All elastic constant C33 and density values for the 14 crystals of four elements below were calculated in SIESTA at the PBE+D3(BJ) level.

```
crystal              C33 (GPa)  density (g/cm³)
KSr2AsBr2 (P-6m2)           55              3.7
MgZn3Te2S2 (P3m1)           91              4.5
Cs2CdCl2F2 (I4/mmm)         70              4.0
MgZnHg2Te4 (I-4)            50              6.3
ZnCdHgS3 (P3m1)            108              5.5
ZnHgTeSe (P3m1)             92              6.7
Sr2InSbO6 (P4/mmm)         239              5.9
AlGaIn2O6 (P-6m2)          274              6.1
InBSbP (R3m)               184              5.3
K2MgH2F2 (I4/mmm)           53              2.1
Ba2InSbO6 (P4/mmm)         212              6.7
LuTlPI (R3m)                35              7.4
BaLiTeF (P4/nmm)            48              5.0
RbLuAsI (R3m)               54              5.8
```

The elastic constant C33 ranges from 35 GPa for LuTlPI up to 274 GPa for AlGaIn2O6. Across these entries, the density does not follow the elastic constant C33 in any recognizable way.

The 3 crystals that contain oxygen have a mean elastic constant C33 of 242 GPa, while the remaining ones average 76 GPa. Although the elastic constant C33 of MgZn3Te2S2 (91 GPa) is almost equal to that of ZnHgTeSe (92 GPa), their densities differ markedly, at 4.5 g/cm³ and 6.7 g/cm³.